Crystals of space group Cmmm, computed linear thermal expansion coefficient at 300 K, Young's modulus and volume per atom

Below are 15 crystals of space group Cmmm. For each, linear thermal expansion coefficient at 300 K, Young's modulus and volume per atom were calculated with PET-OMAD-S, using UPET.

<table>
<tr><th>crystal</th><th>linear thermal expansion at 300 K (×10⁻⁶/K)</th><th>Young's modulus (GPa)</th><th>volume per atom (Å³)</th></tr>
<tr><td>TiSi3O8</td><td>4.87</td><td>426</td><td>8.5</td></tr>
<tr><td>Si2SnPbO8</td><td>5.01</td><td>272</td><td>10.4</td></tr>
<tr><td>ZrHfCo4Si4</td><td>8.14</td><td>265</td><td>13.1</td></tr>
<tr><td>TaW3</td><td>5.14</td><td>261</td><td>16.1</td></tr>
<tr><td>ScZrCo4Si4</td><td>8.06</td><td>252</td><td>13.2</td></tr>
<tr><td>Al3Ni5</td><td>11.41</td><td>227</td><td>11.3</td></tr>
<tr><td>NbMo3</td><td>5.30</td><td>215</td><td>15.8</td></tr>
<tr><td>TaNbAl6</td><td>13.23</td><td>209</td><td>15.6</td></tr>
<tr><td>TiMo3</td><td>6.14</td><td>183</td><td>15.3</td></tr>
<tr><td>ScHfNi4Si4</td><td>10.71</td><td>169</td><td>13.4</td></tr>
<tr><td>TaNbMo2</td><td>6.10</td><td>164</td><td>16.3</td></tr>
<tr><td>SrLaCu4Si4</td><td>12.59</td><td>155</td><td>16.6</td></tr>
<tr><td>SrCaRu4P4</td><td>9.38</td><td>153</td><td>16.7</td></tr>
<tr><td>SrCaCu4Si4</td><td>12.52</td><td>146</td><td>16.3</td></tr>
<tr><td>TiNbMo2</td><td>6.84</td><td>133</td><td>15.8</td></tr>
</table>

TiSi3O8 has the highest Young's modulus in the table, 426 GPa. The lowest Young's modulus belongs to TiNbMo2, with 133 GPa. Where the Young's modulus is higher, the volume per atom is mostly smaller. TaW3 and ScHfNi4Si4 break the trend. The Young's modulus is higher for TaW3 (261 GPa) than for ScHfNi4Si4 (169 GPa). The volume per atom is larger for TaW3 (16.1 Å³) than for ScHfNi4Si4 (13.4 Å³). TaNbMo2 and TiNbMo2 form a further exception. TaNbMo2 has the higher Young's modulus (164 GPa, with 133 GPa for TiNbMo2). Its volume per atom is nevertheless larger (16.3 Å³, with 15.8 Å³ for TiNbMo2). 3 crystals contain strontium. Their mean Young's modulus is 151 GPa. For the others it is 231 GPa.

These calculations do not show whether all of these crystals can be made. Some exist only on paper.